**Table of point defects in crystals that contain nitrogen with computed distance to the site's neighbours, change in volume per atom and density of states near the Fermi level**

We computed distance to the site's neighbours, change in volume per atom and density of states near the Fermi level with r2SCAN in VASP for 14 point defects in crystals that contain nitrogen, and the table gives the results.

\begin{tabular}{lrrrrr}
\hline
crystal & crystal structure & defect & mean distance to neighbours (Å) & change in volume (\%) & DOS within 0.4 eV of the Fermi level (states/eV per atom) \\
\hline
Zr3N2 & R-3c & 8.33\% Pb & 2.690 & 2.915 & 0.5 \\
ZrHfN2 & P-6m2 & 12.5\% P & 2.589 & 6.130 & 0.2 \\
Zr3CN2 & P-6m2 & Cl-doped, cell of 36 atoms & 2.521 & 1.871 & 0.3 \\
Hf2CN & P2/m & S-doped, cell of 24 atoms & 2.460 & 3.844 & 0.2 \\
NbN & WC type & Pd-doped, cell of 36 atoms & 2.389 & 0.231 & 0.2 \\
TiTaCN & R3m & 14.3\% P & 2.372 & 3.810 & 0.3 \\
Zr6CN5 & Cmmm & 20\% O & 2.328 & -0.065 & 0.3 \\
TiN & rock salt & 12.5\% Pd & 2.263 & 3.117 & 0.5 \\
Hf5N4 & R-3m & Ti-doped, cell of 36 atoms & 2.242 & -0.738 & 0.4 \\
HfTiN2 & P-3m1 & 25\% C & 2.239 & 2.456 & 0.3 \\
Nb2Mo2CN3 & P3m1 & 12.5\% V & 2.203 & -1.098 & 0.4 \\
TaNbN2 & P3m1 & 11.1\% Mo & 2.198 & -0.278 & 0.1 \\
WMoN2 & P3m1 & 6.25\% B & 2.181 & 0.572 & 0.3 \\
ZrWN2 & P-6 & 16.7\% Ti & 2.168 & -1.823 & 0.2 \\
\hline
\end{tabular}

As a rule, crystals with a larger change in volume per atom here also have a larger distance to the site's neighbours, though not every pair follows it. The tendency does not hold for WMoN2 with 6.25% B and Ti-doped Hf5N4. The change in volume per atom is 0.572 % for WMoN2 with 6.25% B and -0.738 % for Ti-doped Hf5N4, while the distance to the site's neighbours is 2.181 Å and 2.242 Å respectively, so the distance to the site's neighbours of WMoN2 with 6.25% B is smaller.

Of all entries, Zr3N2 with 8.33% Pb has the largest distance to the site's neighbours, at 2.690 Å, and ZrWN2 with 16.7% Ti the smallest, at 2.168 Å. A mean distance to the site's neighbours of 2.459 Å holds for the 5 crystals that contain zirconium, while the rest average 2.283 Å.